This file covers 14 crystals that contain cobalt. Their density and volume per atom are results of calculations with PBEsol in SIESTA 5.4.2, not measured values. The column of mean atomic mass is computed from composition, not from the calculations.

| crystal | mean atomic mass (u) | density (g/cm³) | volume per atom (Å³) |
|---|---|---|---|
| Ta2Co3Mo3 (Amm2) | 103.3 | 12.18 | 14.09 |
| AlCoW (P3_112) | 89.9 | 11.27 | 13.25 |
| CoAg (WC type) | 83.4 | 10.00 | 13.84 |
| Co3Pd2PtO6 (C2/m) | 56.7 | 9.33 | 10.09 |
| Fe4Co5Ni (Cmmm) | 57.7 | 8.76 | 10.93 |
| Hf2CoPd2Si4 (Imm2) | 82.3 | 8.30 | 16.48 |
| MnCoNi2B2 (Fmm2) | 42.1 | 8.10 | 8.64 |
| Zr4CoAg (I422) | 88.6 | 7.71 | 19.08 |
| Al2CoRu (P4/mmm) | 53.5 | 7.18 | 12.38 |
| MnCoO2 (P-3m1) | 36.5 | 6.92 | 8.74 |
| LaCoSeO2 (Pmm2) | 61.8 | 6.61 | 15.51 |
| TiAl4CoNi2 (Pmmm) | 41.5 | 5.38 | 12.82 |
| CoNiRuSi6 (P3m1) | 43.0 | 5.28 | 13.52 |
| CoNi3Si8 (P4/mmm) | 38.3 | 4.93 | 12.89 |

Zr4CoAg shows the largest volume per atom in the set, 19.08 Å³, while MnCoNi2B2 shows the smallest, 8.64 Å³. A higher mean atomic mass goes, for most of the crystals, with a larger volume per atom. The tendency does not hold for AlCoW and LaCoSeO2. Although the mean atomic mass of AlCoW is higher (89.9 u compared with 61.8 u), its volume per atom, 13.25 Å³, is smaller than that of LaCoSeO2, 15.51 Å³. AlCoW and Zr4CoAg have nearly the same mean atomic mass (89.9 u and 88.6 u) but clearly different values of the volume per atom (13.25 Å³ and 19.08 Å³).

These calculations do not indicate which of the crystals can actually be made. Some of the entries exist only on paper.